For 13 films with (110) faces I calculated the electron affinity and minimum direct gap with HSE06@PBE, using GPAW. The results are in the table. The geometries came from an earlier relaxation with PBEsol.

<table>
<tr><th>crystal</th><th>crystal structure</th><th>film</th><th>electron affinity (eV)</th><th>minimum direct gap (eV)</th></tr>
<tr><td>AlGaInP3(110)</td><td>C222_1</td><td>10.6 Å</td><td>4.122</td><td>1.665</td></tr>
<tr><td>AlSb(110)</td><td>zinc blende</td><td>17.4 Å</td><td>3.956</td><td>1.781</td></tr>
<tr><td>ZnCdTe2(110)</td><td>I-42d</td><td>8.9 Å</td><td>3.308</td><td>2.372</td></tr>
<tr><td>InAlN2(110)</td><td>I-42d</td><td>6.6 Å</td><td>4.050</td><td>2.413</td></tr>
<tr><td>AlP(110)</td><td>–</td><td>12 Å, P at the surface</td><td>4.267</td><td>2.437</td></tr>
<tr><td>AgGaS2(110)</td><td>I-42d</td><td>10.0 Å</td><td>3.969</td><td>2.827</td></tr>
<tr><td>C(110)</td><td>diamond</td><td>3.8 Å, H-capped</td><td>0.915</td><td>3.585</td></tr>
<tr><td>MgZnO2(110)</td><td>P4/mmm</td><td>4.2 Å</td><td>2.998</td><td>4.190</td></tr>
<tr><td>LiI(110)</td><td>rock salt</td><td>10.5 Å</td><td>1.817</td><td>4.462</td></tr>
<tr><td>Li2S(110)</td><td>antifluorite</td><td>8.0 Å</td><td>1.573</td><td>4.503</td></tr>
<tr><td>HfSiO4(110)</td><td>I4_1/amd</td><td>9.3 Å</td><td>2.884</td><td>6.291</td></tr>
<tr><td>SrF2(110)</td><td>fluorite</td><td>4.1 Å</td><td>1.007</td><td>7.862</td></tr>
<tr><td>LiF(110)</td><td>rock salt</td><td>15.6 Å</td><td>0.911</td><td>8.082</td></tr>
</table>

The electron affinity and the minimum direct gap tended to move in opposite directions: where the electron affinity was larger, the minimum direct gap was mostly smaller. One exception was HfSiO4(110): its electron affinity was larger than that of C(110) (2.884 eV against 0.915 eV), yet its minimum direct gap was larger (6.291 eV against 3.585 eV). In terms of minimum direct gap, LiF(110) was at the top with 8.082 eV and AlGaInP3(110) at the bottom with 1.665 eV.